Elastic constant C12, minimum optical phonon frequency and elastic constant C33 of crystals of space group R3m

This page lists the elastic constant C12, minimum optical phonon frequency and elastic constant C33 of 8 crystals of space group R3m. I calculated all values with PET-OMAD-S in UPET 0.3.1.

```
crystal,C12 (GPa),min. optical phonon at Γ (cm⁻¹),C33 (GPa)
TiMoN2,218,108.7,495
AlInB2N4,215,95.8,601
TaMoN,205,134.9,465
V2Ru3Ge2,160,127.3,346
NbSnC2,117,87.4,268
HgPbTeS,55,64.4,79
GeSn2C,47,60.5,157
Ga2In3Sb4P,29,26.7,93
```

Of all entries, TaMoN has the highest minimum optical phonon frequency, at 134.9 cm⁻¹, and Ga2In3Sb4P has the lowest, at 26.7 cm⁻¹. On the whole, elastic constant C12 rises with minimum optical phonon frequency in this table, with some exceptions. TaMoN does not fit the trend. Compared with TiMoN2, its minimum optical phonon frequency is higher (134.9 cm⁻¹ against 108.7 cm⁻¹), while its elastic constant C12 is lower (205 GPa against 218 GPa). Mean minimum optical phonon frequency: 113.1 cm⁻¹ for the 3 crystals that contain nitrogen, 73.3 cm⁻¹ for all others.